Computed formation energy, density and effective electron mass for crystals of four elements

For 6 crystals of four elements, the table reports the formation energy, density and effective electron mass as calculated with PBE in VASP 6.6.1.

```
crystal       structure  formation energy (eV/atom)  density (g/cm³)  electron mass (mₑ)
HfTa2ZnO8            P2                      −2.799             8.52                1.46
AlB3P2N2           Imm2                      −0.270             2.15                0.67
Zr3Hf2Pb5O15        R3m                      −2.539             8.51                0.37
ScAlGaN3           Cmmm                      −0.925             5.05                0.24
BaCa2Sn3O9       P4/mmm                      −2.102             5.74                0.18
Zn2GeSnN4            Pc                      −0.053             6.12                0.09
```

As a rule, the formation energy is lower where the density is higher, with some exceptions. Zn2GeSnN4 runs against this trend. Its density is higher than that of ScAlGaN3 (6.12 g/cm³ against 5.05 g/cm³), yet its formation energy is higher (−0.053 eV/atom against −0.925 eV/atom). Zn2GeSnN4 shows the highest formation energy in the table, at −0.053 eV/atom, while HfTa2ZnO8 shows the lowest formation energy, at −2.799 eV/atom. A mean formation energy of −2.480 eV/atom holds for the 3 crystals that contain oxygen, against −0.416 eV/atom for the rest.

PBE tends to give slightly larger volumes than measurement, and correspondingly slightly lower densities. Calculations of this kind do not show whether all of these crystals can be made. Some of them exist only on paper.